The volume per atom, width of the top valence band and density below are computed values. We got them with LDA in the unnamed code, for 8 crystals of three elements.

| crystal | structure | volume per atom (Å³) | top valence band width (eV) | density (g/cm³) |
|---|---|---|---|---|
| KTaO3 | cubic perovskite | 12.3 | 1.1 | 7.21 |
| CsPbCl3 | cubic perovskite | 33.6 | 2.8 | 4.41 |
| CsPbBr3 | cubic perovskite | 38.4 | 2.4 | 5.01 |
| ZnSiP2 | chalcopyrite | 18.3 | 1.4 | 3.53 |
| SrTiO3 | cubic perovskite | 11.4 | 1.1 | 5.32 |
| GaCuSe2 | chalcopyrite | 20.8 | 1.1 | 5.82 |
| BaTiO3 | cubic perovskite | 12.2 | 1.0 | 6.36 |
| ZnGeP2 | chalcopyrite | 19.2 | 1.6 | 4.33 |

Put the width of the top valence band next to the volume per atom. Mostly, when one goes up, so does the other. The trend isn't perfect. Compare ZnSiP2 with GaCuSe2. Width of the top valence band: 1.4 eV and 1.1 eV. Volume per atom: 18.3 Å³ and 20.8 Å³. So ZnSiP2 has the larger width of the top valence band, but its volume per atom is smaller. The width of the top valence band runs from 1.0 eV for BaTiO3 up to 2.8 eV for CsPbCl3. Now group them. Crystals that contain oxygen: 3 of them, mean width of the top valence band 1.1 eV. All the others: mean width of the top valence band 1.9 eV.